## Volume per atom and density of states near the Fermi level across a set of crystals that contain hydrogen

For this exercise we calculated the volume per atom and density of states near the Fermi level of 7 crystals that contain hydrogen with LAK, using VASP, and collected the results in the table. Unlike the other values, the mean atomic mass needs no calculation beyond the formula.

```
crystal                    mean atomic mass (u)  volume per atom (Å³)  DOS within 0.2 eV of the Fermi level (states/eV per atom)
CsCdH3 (cubic perovskite)                  49.7                16.841                                                       0.04
CsZnH3 (cubic perovskite)                  40.3                14.498                                                       0.06
HfH2 (I4/mmm)                              60.2                 8.798                                                       0.18
LiMgH2 (P4/mmm)                             8.3                12.181                                                       0.20
ZrH2 (I4/mmm)                              31.1                 9.457                                                       0.21
TiH2 (fluorite)                            16.6                 7.318                                                       0.56
VH (rock salt)                             26.0                 7.776                                                       0.76
```

No crystal in the table exceeds VH in density of states near the Fermi level (0.76 states/eV per atom), and none falls below CsCdH3 (0.04 states/eV per atom). In most cases, the crystal with the higher density of states near the Fermi level has the smaller volume per atom. The tendency does not hold for LiMgH2 and HfH2. The density of states near the Fermi level of LiMgH2 is higher, 0.20 states/eV per atom against 0.18 states/eV per atom, but its volume per atom, 12.181 Å³, is larger than that of HfH2, 8.798 Å³.